### Calculated outward shift of the neighbours, defect formation energy and maximum shift of a host atom for gallium vacancies in crystals that contain gallium

Logged here are 14 gallium vacancies in crystals that contain gallium with their outward shift of the neighbours, defect formation energy and maximum shift of a host atom, computed at the MACE-MPA-0 level using MACE.

```
crystal      crystal structure                                                                              defect  mean outward shift of neighbours (Å)  defect formation energy (eV)  max. shift of a host atom (Å)
Ga5Pd                   I4/mcm                                         Ga vacancy (10-fold site), cell of 47 atoms                                 -0.12                         0.302                            0.2
Ga2Cu                   P4/mmm                                                        Ga vacancy, cell of 23 atoms                                 -0.07                         0.647                            0.2
TaNbGa6                   C2/m                          Ga vacancy (next to 8 Ga, 3 Nb and 1 Ta), cell of 23 atoms                                 -0.09                         1.050                            0.2
GaSb               zinc blende                                                        Ga vacancy, cell of 31 atoms                                 -0.27                         1.054                            0.3
ZnAl2Ga2Pt                 R3m                                          Ga vacancy (4-fold site), cell of 23 atoms                                 -0.09                         1.165                            0.2
Al2Ga4InSb7                 Cm                                          Ga vacancy (site 4 of 4), cell of 27 atoms                                 -0.27                         1.530                            0.3
Ga2CS                     P3m1  Ga vacancy (3-fold site), +2% biaxial strain in the (0001) plane, cell of 35 atoms                                  0.38                         2.414                            0.4
AlGa4As5                   R3m                                          Ga vacancy (site 1 of 4), cell of 29 atoms                                 -0.24                         2.467                            0.3
GaP                zinc blende                                                        Ga vacancy, cell of 31 atoms                                 -0.15                         2.514                            0.1
Al3Ga4As7                  R3m                                          Ga vacancy (site 3 of 4), cell of 41 atoms                                 -0.23                         2.752                            0.2
GaAlAs2                  P-4m2                                                        Ga vacancy, cell of 31 atoms                                 -0.25                         2.776                            0.2
AlGa2InP4                   Cm                                          Ga vacancy (site 1 of 2), cell of 31 atoms                                 -0.21                         3.063                            0.6
GaInS3                     R3c                                                        Ga vacancy, cell of 29 atoms                                  0.04                         3.427                            0.6
GaAlN2                    P3m1                                          Ga vacancy (site 1 of 2), cell of 31 atoms                                  0.16                         6.683                            0.3
```

The 3 crystals that contain arsenic have a mean outward shift of the neighbours of -0.24 Å, against -0.06 Å for the others. Outward shift of the neighbours and maximum shift of a host atom do not appear to be connected in any clear way across these crystals.

Neutral defects throughout. The energies assume atoms are exchanged with the pure elements.